Using GPAW 26.7.0 with PBE+D3(BJ), the mean nearest-neighbour distance and formation energy were calculated for each of 11 crystals that contain tantalum, and the table records the results. The calculations said nothing about whether every one of these crystals can be synthesised. Some are known only as predictions.

| crystal | structure | mean nearest-neighbour distance (Å) | formation energy (eV/atom) |
|---|---|---|---|
| TaTe2 | P6_3mc | 2.78 | -0.3371 |
| TaNbW2Se6S2 | Pm | 2.50 | -0.7806 |
| TaNbO4 | Cm | 2.03 | -2.2722 |
| TaW2MoS8 | P3m1 | 2.42 | -1.0211 |
| TaSn2Te3Se3 | P3m1 | 2.77 | -0.2822 |
| TaFeP2Cl2 | P-6m2 | 2.40 | -0.4294 |
| Zr3TaTe8 | P2/m | 2.84 | -0.7455 |
| TaCl5 | P2_1/c | 2.30 | -1.4102 |
| Ta2Nb2Se7S | Cm | 2.55 | -0.8522 |
| TaNbS4 | P2/m | 2.46 | -1.1693 |
| TaSe2 | P6_3/mmc | 2.60 | -0.8093 |

When the crystals were compared by mean nearest-neighbour distance and by formation energy, a larger mean nearest-neighbour distance was mostly matched by a higher formation energy. One exception was Ta2Nb2Se7S. Its mean nearest-neighbour distance of 2.55 Å was larger than the 2.40 Å of TaFeP2Cl2, but its formation energy of -0.8522 eV/atom was lower than the -0.4294 eV/atom of TaFeP2Cl2. The 3 crystals that contain tellurium had a mean formation energy of -0.4549 eV/atom, against -1.0930 eV/atom for the rest.